The table holds calculated minimum direct gap, electron affinity and ionisation energy. It covers 6 films with (0001) faces that contain oxygen. The calculations used LDA in Quantum ESPRESSO. A relaxation with PBEsol preceded these calculations.

| crystal | crystal structure | film | minimum direct gap (eV) | electron affinity (eV) | ionisation energy (eV) |
|---|---|---|---|---|---|
| Al2O3(0001) | R-3c | 6.5 Å | 5.10 | 2.373 | 7.4 |
| YOF(0001) | R-3m | 6.3 Å | 5.06 | 2.013 | 6.7 |
| MgTiO3(0001) | – | 9 Å, Mg at the surface | 3.65 | 2.725 | 6.3 |
| SiO2(0001) | P3_221 | 5.4 Å | 3.56 | 5.080 | 8.5 |
| MgTi2SnO6(0001) | – | 9 Å, Sn at the surface | 3.04 | 3.226 | 6.1 |
| Ga2O3(0001) | R-3c | 13.4 Å | 2.82 | 4.431 | 7.2 |

There is a negative tendency. Where the electron affinity is larger, the minimum direct gap is mostly smaller. An exception: Al2O3(0001) has a larger electron affinity than YOF(0001) (2.373 eV against 2.013 eV). Its minimum direct gap is larger all the same (5.10 eV against 5.06 eV). Al2O3(0001) has the largest minimum direct gap in the table, 5.10 eV. Ga2O3(0001) has the smallest minimum direct gap, 2.82 eV.